**Calculated minimum optical phonon frequency and Debye temperature of crystals that contain aluminium**

The table covers 16 crystals that contain aluminium. Its columns give the minimum optical phonon frequency and Debye temperature, as calculated with LDA in SIESTA.

```
crystal        structure  min. optical phonon at Γ (cm⁻¹)  elastic Debye temperature (K)
Al2NiCu           P4/mmm                            155.8                          523.2
Al2CoCu          Heusler                            169.4                          501.0
GaAlP2             P-4m2                            116.8                          476.6
Al6Ni2Ru           P-3m1                             82.0                          440.2
AlGaS3               R-3                             86.7                          433.4
Al3As2P            I-4m2                             91.1                          428.2
NaAlGe      half-Heusler                            244.1                          403.7
AlGaSbP             Pmm2                             72.9                          343.8
Al2Cu2TeS3            C2                             67.3                          342.2
AlGaSe3              R32                             74.2                          305.4
Al2GaSb2As          P3m1                             43.7                          302.4
GaAlSb2            P-4m2                             58.0                          274.8
AlGaBiP             Pmm2                             55.9                          268.0
AlIn2Sb2P          I-4m2                             49.8                          256.0
LiAl2AgSe4           I-4                             43.3                          235.0
AlAuTe2            I-42d                             15.5                          178.8
```

The lowest Debye temperature is found for AlAuTe2, with 178.8 K. The highest is found for Al2NiCu, with 523.2 K. The Debye temperature and the minimum optical phonon frequency tend to rise together. A higher Debye temperature usually goes with a higher minimum optical phonon frequency. The tendency does not hold for GaAlP2 and NaAlGe. The Debye temperature of GaAlP2 is higher: 476.6 K against 403.7 K. But its minimum optical phonon frequency is lower: 116.8 cm⁻¹ against 244.1 cm⁻¹. The 3 crystals that contain copper have a mean Debye temperature of 455.5 K. The others have a mean of 334.3 K. These calculations do not tell whether each crystal can be made. Some are known only on paper.